### Table of distance to the site's neighbours and change in volume per atom for point defects in crystals that contain molybdenum

For 17 point defects in crystals that contain molybdenum, the table gives the distance to the site's neighbours and change in volume per atom as we calculate them with PBE, using the unnamed code.

```
crystal       crystal structure                      defect  mean distance to neighbours (Å)  change in volume (%)
WMo4                       C2/m                    3.57% Ta                             2.77                 0.384
WMoSi2Ge2                  Cmmm  Al-doped, cell of 36 atoms                             2.68                −0.132
Ti3MoSi8                   Imm2  Hf-doped, cell of 60 atoms                             2.73                 0.822
Mo                          bcc  Cr-doped, cell of 32 atoms                             2.71                −0.739
Al2Mo                    P4/mmm  Ta-doped, cell of 36 atoms                             2.72                 0.823
Cr3MoO8                      Pm                     12.5% N                             1.89                 0.726
NbAl10Mo                    R-3  Ga-doped, cell of 48 atoms                             2.83                 0.082
PtIrMo6                    Pm-3  Ni-doped, cell of 32 atoms                             2.73                −0.878
Al10WMo                    P312  Cd-doped, cell of 48 atoms                             2.84                 0.879
NbMoN2                    P-6m2                       25% C                             2.22                 0.822
Ba2Sr2RuMoO8               Amm2  Ca-doped, cell of 42 atoms                             2.69                −0.465
InMo3Te3                 P6_3/m                    8.33% Se                             2.67                −0.297
W3Mo                       Cmmm                      25% Cr                             2.72                −1.403
GaMo4S8                   F-43m  Ru-doped, cell of 26 atoms                             2.58                −0.906
W3MoSi8                    C2/m  Sn-doped, cell of 36 atoms                             2.72                 1.952
ReMoO6                   P4/nmm  Ta-doped, cell of 32 atoms                             2.02                 3.300
CrMo7N8                      Cm   C-doped, cell of 32 atoms                             2.14                 0.230
```

Of all entries, Cd-doped Al10WMo shows the largest distance to the site's neighbours (2.84 Å) and Cr3MoO8 with 12.5% N the smallest distance to the site's neighbours (1.89 Å). No clear tendency connects change in volume per atom and distance to the site's neighbours in the table. The mean distance to the site's neighbours comes to 2.20 Å for the 3 crystals that contain oxygen and to 2.65 Å for the others.